For 6 crystals that contain hafnium the band gaps were computed with PBEsol, using FLEUR, and the results are listed below. For the structures themselves, a relaxation with rev-vdW-DF2 was done first, and these calculations start from it. Unlike the other columns, the mean atomic mass does not depend on the calculations. It is given by the formula.

```
crystal       structure  band gap (eV)  mean atomic mass (u)
Hf3Te2Se2S2        C2/m          0.000                   113
HfWS4             P-6m2          0.000                    82
HfSnS4             C2/m          0.000                    71
HfSnSeS3           P3m1          0.410                    79
ZrHfSn2Se4S4       P3m1          0.455                    79
HfSnSe2S2          P3m1          0.489                    87
```

In this table there is no clear relation between the band gap and the mean atomic mass.

As is usual for PBEsol, the band gaps here are likely smaller than what would be measured.